For 6 point defects in crystals that contain arsenic I calculated the density of states near the Fermi level, outward shift of the neighbours and maximum shift of a host atom with LDA, using CP2K. The results are in the table below.

```json
[
  {"crystal": "Sc2ZrAs2Se2", "crystal structure": "Pmmm", "defect": "Se-on-As antisite (4-fold site), cell of 28 atoms", "DOS within 0.4 eV of the Fermi level (states/eV per atom)": 0.334, "mean outward shift of neighbours (Å)": 0.013, "max. shift of a host atom (Å)": 0.026},
  {"crystal": "NaFeAs", "crystal structure": "P4/nmm", "defect": "Fe vacancy, cell of 23 atoms", "DOS within 0.4 eV of the Fermi level (states/eV per atom)": 0.596, "mean outward shift of neighbours (Å)": -0.083, "max. shift of a host atom (Å)": 0.116},
  {"crystal": "NiAs", "crystal structure": "NiAs type", "defect": "Ni vacancy, cell of 31 atoms", "DOS within 0.4 eV of the Fermi level (states/eV per atom)": 0.563, "mean outward shift of neighbours (Å)": -0.051, "max. shift of a host atom (Å)": 0.110},
  {"crystal": "CuAsS", "crystal structure": "Pnma", "defect": "As vacancy, cell of 23 atoms", "DOS within 0.4 eV of the Fermi level (states/eV per atom)": 0.302, "mean outward shift of neighbours (Å)": -0.067, "max. shift of a host atom (Å)": 0.433},
  {"crystal": "As", "crystal structure": "R-3m", "defect": "As vacancy, cell of 31 atoms", "DOS within 0.4 eV of the Fermi level (states/eV per atom)": 0.259, "mean outward shift of neighbours (Å)": -0.133, "max. shift of a host atom (Å)": 0.134},
  {"crystal": "In3AsPN", "crystal structure": "P3m1", "defect": "P vacancy, cell of 23 atoms", "DOS within 0.4 eV of the Fermi level (states/eV per atom)": 0.223, "mean outward shift of neighbours (Å)": -0.285, "max. shift of a host atom (Å)": 0.915}
]
```

Maximum shift of a host atom ranges from 0.026 Å for the Se-on-As antisite in Sc2ZrAs2Se2 up to 0.915 Å for the P vacancy in In3AsPN. I see a general tendency for a larger outward shift of the neighbours to go with a smaller maximum shift of a host atom. The As vacancy in CuAsS does not fit the trend. Compared with the Fe vacancy in NaFeAs, its outward shift of the neighbours is larger (-0.067 Å against -0.083 Å), while its maximum shift of a host atom is larger (0.433 Å against 0.116 Å).